Calculated work function and density of states near the Fermi level for films with (0001) faces

Using GPAW with PBE, the work function and density of states near the Fermi level were calculated for 15 films with (0001) faces, and the results are collected in the table below.

\begin{tabular}{lrrrr}
\hline
crystal & crystal structure & film & work function (eV) & DOS within 0.2 eV of the Fermi level (states/eV per atom) \\
\hline
Ag2Rh(0001) & – & 14 Å, Rh at the surface & 5.286 & 1.037 \\
NiAg2(0001) & – & 14 Å, Ni at the surface & 4.736 & 1.177 \\
Pt2Si3(0001) & P6\_3/mmc & 18.1 Å & 4.326 & 0.318 \\
Mg3Au(0001) & P-3c1 & 8.6 Å & 3.305 & 0.285 \\
Ni(0001) & hcp & 10.2 Å & 5.094 & 2.027 \\
FeCo2(0001) & – & 12 Å, Co at the surface & 3.968 & 1.210 \\
NbGe2(0001) & P6\_222 & 4.5 Å & 4.284 & 0.722 \\
Na(0001) & – & 8 Å, Na at the surface & 2.660 & 0.813 \\
Mn3Ge(0001) & P6\_3/mmc & 6.3 Å & 4.517 & 1.145 \\
TaSi2(0001) & – & 9 Å, Ta at the surface & 4.220 & 0.798 \\
VSi2(0001) & P6\_222 & 12.7 Å & 4.150 & 0.847 \\
ZrNb3Mn2(0001) & – & 11 Å, Zr at the surface & 2.743 & 1.039 \\
WMo3(0001) & R-3m & 3.7 Å & 4.078 & 1.463 \\
Mn3Sn(0001) & P6\_3/mmc & 4.3 Å & 4.295 & 1.093 \\
Ti(0001) & P6/mmm & 13.2 Å & 3.633 & 1.340 \\
\hline
\end{tabular}

Of the crystals in the table, Ag2Rh(0001) has the largest work function, at 5.286 eV, and Na(0001) has the smallest work function, at 2.660 eV. Knowing the work function of a crystal here does not say much about its density of states near the Fermi level. Although the work function of Pt2Si3(0001) (4.326 eV) is almost equal to that of Mn3Sn(0001) (4.295 eV), the density of states near the Fermi level differs clearly: 0.318 states/eV per atom against 1.093 states/eV per atom.